For 11 crystals that contain cadmium, we calculated the band gaps with HSE03, using VASP. The results are collected in the table. The structures used here come from an earlier relaxation with PBE, not with the method of the present calculations. Unlike the other columns, the mean atomic mass comes straight from the formula and not from the calculations.

```
crystal             mean atomic mass (u)  band gap (eV)
CdPbTe2 (P3m1)                    143.70            1.2
CdPbSe2 (P3m1)                    119.39            1.4
Cd3Te2Se (Imm2)                   111.90            1.1
Cd4Pb2TeS5 (P3m1)                  96.00            1.4
CdPbS2 (P3m1)                      95.93            1.7
CdSe (wurtzite)                    95.69            1.3
CdBi2S4 (I-42d)                    94.09            1.4
Zn3CdTe3S (Pmm2)                   90.43            1.2
Zn3Cd3Te2C2 (Cmm2)                 81.26            0.0
Zn2Cd4TeS5 (P3m1)                  72.36            1.0
CdS (zinc blende)                  72.23            1.9
```

The band gap does not follow the mean atomic mass in any clear way here.